# Computed volume per atom and density of crystals of space group P6/mmm that contain copper

Here we turn to 8 crystals of space group P6/mmm that contain copper. Their volume per atom and density, as listed in the table, come from calculations with PBE performed in VASP. With PBE, volumes usually come out a little too large, and densities a little too low as a result.

| crystal | volume per atom (Å³) | density (g/cm³) |
|---|---|---|
| Al4Cu | 23.08 | 2.47 |
| K4CuPb | 38.45 | 3.07 |
| Mn2AlCu3 | 24.42 | 3.71 |
| CuSn4 | 36.02 | 4.96 |
| AlCu2 | 13.05 | 6.54 |
| AlCu6 | 14.51 | 6.67 |
| Cu4Mo | 14.44 | 8.05 |
| CuOs2 | 14.31 | 17.17 |

The volume per atom ranges from 13.05 Å³ for AlCu2 to 38.45 Å³ for K4CuPb. A higher density generally goes along with a smaller volume per atom in this table.

Counter to this trend, the density of CuSn4 (4.96 g/cm³) is higher than that of Al4Cu (2.47 g/cm³), and yet the volume per atom of CuSn4 (36.02 Å³) is larger than that of Al4Cu (23.08 Å³). A larger volume per atom would by itself make CuSn4 less dense than Al4Cu. The mean atomic mass, however, is 108 u for CuSn4 and only 34 u for Al4Cu, and because density is mass over volume per atom, the heavier atoms give CuSn4 the higher density.